## Defect formation energy and outward shift of the neighbours of point defects in crystals that contain oxygen

Below you will find 12 point defects in crystals that contain oxygen with their defect formation energy and outward shift of the neighbours, all of them computed with SevenNet-0+D3(BJ) in SevenNet 0.13.0.

```
crystal     crystal structure                                                                defect  defect formation energy (eV)  mean outward shift of neighbours (Å)
HfO2                   Pca2_1                                          Hf vacancy, cell of 23 atoms                         5.274                                  0.22
ZrHf3O8                  Pmm2                             O vacancy (site 3 of 6), cell of 23 atoms                         6.689                                  0.01
Hg2SO4                   P2/c                                           S vacancy, cell of 27 atoms                         7.837                                 −0.51
ZrTiPb2O6                Amm2                                          Pb vacancy, cell of 29 atoms                         4.137                                  0.21
Si2N2O                 Cmc2_1                                           O vacancy, cell of 29 atoms                         6.703                                 −0.28
La4Ti3O12                 R-3                     Ti-on-La antisite (9-fold site), cell of 38 atoms                         3.123                                 −0.13
KTaO3        cubic perovskite                                           O vacancy, cell of 34 atoms                         5.688                                  0.19
Ba2TiSnO6               Fm-3m                                          Ba vacancy, cell of 29 atoms                         8.997                                  0.04
Ba3SrTa2O9              P-3m1                             O vacancy (6-fold site), cell of 29 atoms                         5.989                                  0.01
SiO2                 P4_2/mnm  O vacancy, +1.2% biaxial strain in the (001) plane, cell of 23 atoms                         3.186                                 −0.04
TiGeO4                 I4_1/a                                          Ge vacancy, cell of 23 atoms                        10.522                                  0.32
Ba3ZrTi2O9               Cmm2                            O vacancy (next to 1 Ti), cell of 29 atoms                         5.351                                  0.34
```

Comparing the defect formation energy with the outward shift of the neighbours, there is no clear relation between them for this set of crystals. The defect formation energy ranges from 3.123 eV for the Ti-on-La antisite in La4Ti3O12 to 10.522 eV for the Ge vacancy in TiGeO4. For these energies, the defects are taken as neutral, and any atoms added or removed are exchanged with the pure elements.